This table holds calculated band gap, lattice parameter c and bulk modulus for 6 crystals of space group R3m that contain bromine. The calculations used LDA and were run in CP2K 2026.2. Unlike the other columns, the mean atomic mass follows from the formula alone and needs no calculation.

```
crystal  band gap (eV)  mean atomic mass (u)    c (Å)  bulk modulus (GPa)
MoAsBr            0.34                 83.59  19.1140                  61
Zn2PBr            0.00                 60.41  19.9828                  43
Hg2AsBr           0.00                139.00  21.3856                  36
Ga2PBr            1.05                 62.58  23.3024                  30
RbKIBr            3.74                 82.84  23.5459                  17
In2PBr            1.09                 85.13  24.5435                  26
```

Where the bulk modulus is higher, the lattice parameter c is mostly smaller. Against this trend, In2PBr has a lattice parameter c of 24.5435 Å, which is larger than the 23.5459 Å of RbKIBr, although its bulk modulus of 26 GPa is higher than the 17 GPa of RbKIBr. The bulk modulus is highest for MoAsBr (61 GPa) and lowest for RbKIBr (17 GPa).